**The minimum direct gap, shear modulus, elastic constant C12 and elastic constant C11 of crystals of three elements from calculation**

The table below lists the minimum direct gap, shear modulus, elastic constant C12 and elastic constant C11 of 8 crystals of three elements, all calculated with AM05 in SIESTA.

```
crystal   structure  minimum direct gap (eV)  shear modulus (GPa)  C12 (GPa)  C11 (GPa)
Li2GeN2      I4/mmm                     2.27                   11       17.7         58
BaMg2Bi2      P-3m1                     0.58                   22       20.9         66
MgCd2Se3     P6_3mc                     1.18                   15       40.0         69
Mg2SeS        P-4m2                     2.90                   19       29.4         82
SnClF        P4/nmm                     2.76                   20       48.2         89
LiAl5S8       F-43m                     2.11                   39       62.4        107
BaSnO3          R-3                     2.87                   37       95.8        179
SiCO4         F-43m                     6.16                   60      147.3        220
```

The elastic constant C12 is highest for SiCO4 (147.3 GPa) and lowest for Li2GeN2 (17.7 GPa). Crystals with a higher elastic constant C11 tend to have a higher elastic constant C12 as well, although the trend is not strict. One exception is worth pointing out: Mg2SeS has a higher elastic constant C11 than MgCd2Se3 (82 GPa against 69 GPa), but its elastic constant C12 is lower, 29.4 GPa compared with 40.0 GPa. Taking the mean elastic constant C12 of the 3 crystals that contain magnesium gives 30.1 GPa, and the same mean for all the others gives 74.3 GPa.